### Table of surface energy and work function for films with (001) faces

This log entry collects the surface energy and work function of 9 films with (001) faces, calculated at the PBEsol level in VASP 6.6.1.

```
crystal	crystal structure	film	surface energy (J/m²)	work function (eV)
In(001)	fcc	11.7 Å	0.44	4.1
Mn2AgPdAs2(001)	P-4m2	19.5 Å	0.73	4.1
Al2Ga(001)	C2/c	11.5 Å	0.87	4.2
InN(001)	rock salt	7.0 Å	0.93	4.3
Si(001)	I4_1/amd	4.6 Å	1.10	3.9
NiH(001)	rock salt	11.2 Å	1.54	4.9
HfC(001)	rock salt	9.2 Å	2.00	4.1
TiNiGe(001)	Pnma	7.1 Å	2.58	4.0
Ru(001)	fcc	5.6 Å	3.53	5.0
```

Looking down the surface energy column, the values run from 0.44 J/m² for In(001) to 3.53 J/m² for Ru(001). For this set, surface energy shows no obvious dependence on work function.